### Results for crystals that contain aluminium: Fermi velocity and formation energy

Listed below are the calculated Fermi velocity and formation energy of 11 crystals that contain aluminium. All values come from r2SCAN calculations carried out in VASP 6.6.1.

```
crystal                mean Fermi velocity (×10⁵ m/s)  formation energy (eV/atom)
TaAlCo2 (Heusler)                                4.94                       -0.52
MgAl2Ga (I-4m2)                                 13.12                        0.00
Al2Mo (P6/mmm)                                   4.04                       -0.18
TiAlCo (half-Heusler)                            3.44                        0.51
Al3Ir (R-3m)                                     6.73                       -0.38
Al3Rh (R-3m)                                     6.27                       -0.43
AlCu3 (Fm-3m)                                   12.21                       -0.19
AlMo3 (Fm-3m)                                    4.62                       -0.01
ZrAl (Cmcm)                                      4.54                       -0.53
V2AlCu (P3m1)                                    2.51                        0.03
ZnAl (Fd-3m)                                    13.61                        0.18
```

The Fermi velocity ranges from 2.51 ×10⁵ m/s for V2AlCu to 13.61 ×10⁵ m/s for ZnAl. Knowing the Fermi velocity of a crystal in this table gives no clear indication of its formation energy. Although the Fermi velocity of AlMo3 (4.62 ×10⁵ m/s) is close to that of ZrAl (4.54 ×10⁵ m/s), their formation energy differs clearly: -0.01 eV/atom against -0.53 eV/atom.